Results for point defects in crystals that contain arsenic: outward shift of the neighbours, defect formation energy and maximum shift of a host atom

Each row gives outward shift of the neighbours, defect formation energy and maximum shift of a host atom for one of 18 point defects in crystals that contain arsenic. The values come from SevenNet-l3i5 calculations in SevenNet.

```
crystal	crystal structure	defect	mean outward shift of neighbours (Å)	defect formation energy (eV)	max. shift of a host atom (Å)
Al3Ga5As8	P3m1	Ga vacancy (site 3 of 5), cell of 47 atoms	-0.276	2.29	0.324
GaAs	zinc blende	Ga vacancy, cell of 31 atoms	-0.226	1.42	0.226
Ga3AsP2	P3m1	Ga vacancy (next to 1 As and 3 P), cell of 23 atoms	-0.187	2.84	0.247
In5AsP4	R3m	As-on-In antisite (site 2 of 5), cell of 30 atoms	-0.130	1.36	0.131
Mn2Cu2SbAs	P4mm	As-on-Sb antisite, cell of 24 atoms	-0.095	-0.45	0.167
CoAs2	P2_1/c	Co vacancy, cell of 35 atoms	-0.072	1.85	0.235
AlGa3AsP3	R3m	P-on-As antisite, cell of 32 atoms	-0.071	-0.22	0.096
Ga5InAsP5	P3m1	As-on-In antisite, cell of 48 atoms	-0.068	0.90	0.116
K4ZnAsP	R3m	P-on-As antisite, cell of 28 atoms	-0.060	0.21	0.084
Cu6Hg3As4S12	R3	As vacancy (site 2 of 2), cell of 24 atoms	-0.025	1.41	0.240
AlGaBAs3	P3m1	Al-on-Ga antisite, cell of 24 atoms	-0.003	-0.34	0.016
AlGa2As3	P3m1	Ga-on-Al antisite, cell of 24 atoms	0.009	0.31	0.012
Ga2In3Sb2As3	R3m	In-on-Sb antisite (next to 3 Ga and 1 In), cell of 30 atoms	0.015	0.78	0.022
Ga6AsP5	Pmm2	As-on-P antisite (site 3 of 3), cell of 24 atoms	0.068	0.14	0.070
AlGa2As2P	Pm	As-on-P antisite (next to 3 Al and 1 Ga), cell of 24 atoms	0.069	0.26	0.078
Al2Ga3Sb3As2	Imm2	Sb-on-As antisite, cell of 30 atoms	0.121	0.45	0.126
Ga3SbAs2	Cm	Sb-on-As antisite (site 1 of 4), cell of 36 atoms	0.122	0.49	0.128
Al2Ga3In2As7	Cm	In-on-Al antisite (site 2 of 2), cell of 28 atoms	0.148	0.54	0.165
```

Where the defect formation energy is higher, the maximum shift of a host atom is mostly larger too. Compare the In-on-Sb antisite in Ga2In3Sb2As3 with the As-on-Sb antisite in Mn2Cu2SbAs. The defect formation energy is 0.78 eV for the In-on-Sb antisite in Ga2In3Sb2As3 and -0.45 eV for the As-on-Sb antisite in Mn2Cu2SbAs. The maximum shift of a host atom is 0.022 Å for the In-on-Sb antisite in Ga2In3Sb2As3 and 0.167 Å for the As-on-Sb antisite in Mn2Cu2SbAs, so the In-on-Sb antisite in Ga2In3Sb2As3 has the smaller maximum shift of a host atom despite its higher defect formation energy. Defect energies are given for neutral defects. Atoms are exchanged with the pure elements.